Density and volume per atom in crystals of space group Pmc2_1

VASP calculations with PBEsol provided the density and volume per atom of the 11 crystals of space group Pmc2_1 in the table.

```
crystal  density (g/cm³)  volume per atom (Å³)
GaBPN                4.5                  11.7
Zn2TeSe              5.6                  25.1
Cd2TeSe              5.8                  31.1
CrFeB2               6.7                   8.0
Mn2AsP               7.1                  12.6
Zn3WN4               7.3                  12.4
Hg2TeSe              7.9                  31.8
HfTiBC               9.5                  10.9
HfWSi2              11.4                  15.3
TaAl2Pt             11.4                  15.6
Pt2WSi3             12.5                  14.6
```

For these crystals, the density and the volume per atom appear unrelated. A crystal's density follows from two quantities, the mean atomic mass and the volume per atom, as their ratio. Taking the mass in u and the volume in Å³, a factor of 1.6605 yields g/cm³. In the series Zn2TeSe 5.6 g/cm³, Cd2TeSe 5.8 g/cm³, Hg2TeSe 7.9 g/cm³, in which one element is replaced by the next member of its group, the density rises at each step.